Crystals of space group Cm: mean nearest-neighbour distance, density and formation energy

Listed are 14 crystals of space group Cm together with their mean nearest-neighbour distance, density and formation energy. The values were calculated in VASP with PBEsol. The mean atomic mass in the table is not a result of the calculations but follows directly from the chemical formula.

```
crystal	mean nearest-neighbour distance (Å)	density (g/cm³)	formation energy (eV/atom)	mean atomic mass (u)
Sc2TiSiO7	1.78	3.429	-3.3196	25
MgVSbO6	1.85	4.633	-2.0836	33
TaNb3VN5	2.15	9.420	-1.3512	58
Ga3B3Sb4As2	2.28	5.770	0.1673	73
AlGa4InAs2P4	2.39	4.415	-0.3534	58
Al5GaAs4P2	2.40	3.559	-0.4514	47
Al5Cu4Au	2.46	6.780	-0.2504	59
Ta3Nb3As5P	2.57	10.080	-0.7341	102
La2Ga11In	2.61	6.837	-0.3919	83
NbW2Si5Ge	2.62	8.902	-0.4355	75
ZnCd2Hg3Te3Se3	2.65	6.884	-0.3049	126
AlGa2InSb4	2.67	5.279	-0.0837	96
MgCd3Te4	2.80	5.318	-0.4842	109
Cd4HgTe5	2.81	6.238	-0.3300	129
```

The mean nearest-neighbour distance and the mean atomic mass tend to increase together: where the mean nearest-neighbour distance is larger, the mean atomic mass is mostly higher too. The tendency does not hold for Al5GaAs4P2 and Ga3B3Sb4As2. With a mean nearest-neighbour distance of 2.40 Å, Al5GaAs4P2 exceeds Ga3B3Sb4As2 (2.28 Å) in this respect, but its mean atomic mass of 47 u is lower than that of Ga3B3Sb4As2, which is 73 u. A similar mean nearest-neighbour distance does not imply a similar mean atomic mass: NbW2Si5Ge and ZnCd2Hg3Te3Se3, at 2.62 Å and 2.65 Å, have mean atomic mass values of 75 u and 126 u.